Formation energy and minimum direct gap of crystals that contain calcium

Here we turn to 9 crystals that contain calcium. Their formation energy and minimum direct gap, as calculated with PBE in CP2K, are listed in the table that follows. We should add that the mean atomic mass does not come from the calculations, since it is fixed by the chemical formula alone.

```
crystal     structure  formation energy (eV/atom)  minimum direct gap (eV)  mean atomic mass (u)
CaLa2ZrO6      P2_1/c                     −3.3285                      4.6                  50.5
CaCdF4         P4/mmm                     −3.0332                      4.2                  38.1
CaSc2SnO6          R3                     −2.8050                      3.5                  34.5
CaSnO2            R3m                     −1.8326                      2.3                  47.7
CaTiSO2          P3m1                     −2.4967                      1.9                  30.4
CaMg2HgO4         R3m                     −2.0180                      1.4                  44.2
CaZn3O4            Cm                     −1.7285                      1.3                  37.5
CaLi3MnAs3        R-3                     −0.5829                      0.4                  42.6
CaZrAg2Te4       Cmm2                     −0.7928                      0.2                 107.2
```

Of the crystals in the table, CaLi3MnAs3 has the highest formation energy, −0.5829 eV/atom, and CaLa2ZrO6 the lowest, −3.3285 eV/atom. In most cases, a crystal with a higher formation energy has a smaller minimum direct gap, though this should be read as a tendency rather than a strict rule.

Looking closely, CaSnO2 and CaTiSO2 do not fit the pattern. The formation energy is −1.8326 eV/atom for CaSnO2 and −2.4967 eV/atom for CaTiSO2, while the minimum direct gap is 2.3 eV for CaSnO2 and 1.9 eV for CaTiSO2, so the minimum direct gap of CaSnO2 is larger. For the 6 crystals that contain oxygen, the mean formation energy is −2.3682 eV/atom, and for all the others it is −1.4696 eV/atom.